The table holds calculated minimum direct gap and electronic permittivity for 6 crystals that contain magnesium. The method was PBE+D3(BJ), and the program was Quantum ESPRESSO. Structure relaxation was done earlier, with PBE. The mean atomic mass does not come from the calculations. It is found from the formula alone.

| crystal | minimum direct gap (eV) | mean atomic mass (u) | electronic relative permittivity |
|---|---|---|---|
| MgZnSe2 (P3m1) | 1.55 | 61.9 | 5.92 |
| MgZnO2 (P3m1) | 1.75 | 30.4 | 3.77 |
| LiMgN (half-Heusler) | 2.34 | 15.1 | 5.07 |
| MgTe (wurtzite) | 2.37 | 76.0 | 5.54 |
| MgO (wurtzite) | 3.43 | 20.2 | 3.02 |
| MgZnF4 (Cmmm) | 4.89 | 27.6 | 2.24 |

The minimum direct gap ranges from 1.55 eV for MgZnSe2 to 4.89 eV for MgZnF4. Crystals with a larger minimum direct gap mostly have a lower electronic permittivity. The trend has exceptions. One is MgTe. Its minimum direct gap is 2.37 eV, above the 1.75 eV of MgZnO2. But its electronic permittivity, 5.54, is higher than the 3.77 of MgZnO2.